Crystals of space group I-4m2 that contain carbon: formation energy, mean nearest-neighbour distance and band gap

This page collects calculated formation energy, mean nearest-neighbour distance and band gap for 8 crystals of space group I-4m2 that contain carbon. The calculations used PBEsol as implemented in GPAW.

```
crystal   formation energy (eV/atom)  mean nearest-neighbour distance (Å)  band gap (eV)
Ge4SnC                        0.4925                                2.317          0.000
Si4PbC5                       0.1892                                1.935          0.795
Si4SnC5                       0.0186                                1.926          1.040
NbMnC                        -0.0830                                1.995          0.000
HfSi4C5                      -0.0983                                1.928          0.492
Si4GeC5                      -0.1162                                1.901          1.267
Ti4PC                        -0.5321                                2.146          0.000
Ti2Mo2CN                     -0.6731                                2.016          0.000
```

There is a general tendency for the band gap to be smaller in crystals where the mean nearest-neighbour distance is larger. The tendency does not hold for Si4PbC5 and HfSi4C5. With a mean nearest-neighbour distance of 1.935 Å against 1.928 Å, Si4PbC5 still has a band gap of 0.795 eV, which is larger than the 0.492 eV of HfSi4C5. Similar mean nearest-neighbour distances do not imply similar band gaps: Si4SnC5 and HfSi4C5 have mean nearest-neighbour distances of 1.926 Å and 1.928 Å but band gaps of 1.040 eV and 0.492 eV. Crystals that contain silicon (4 of them) average 0.898 eV in band gap, compared with 0.000 eV for the remaining entries. The band gap decreases step by step down the group: Si4GeC5 1.267 eV, Si4SnC5 1.040 eV, Si4PbC5 0.795 eV.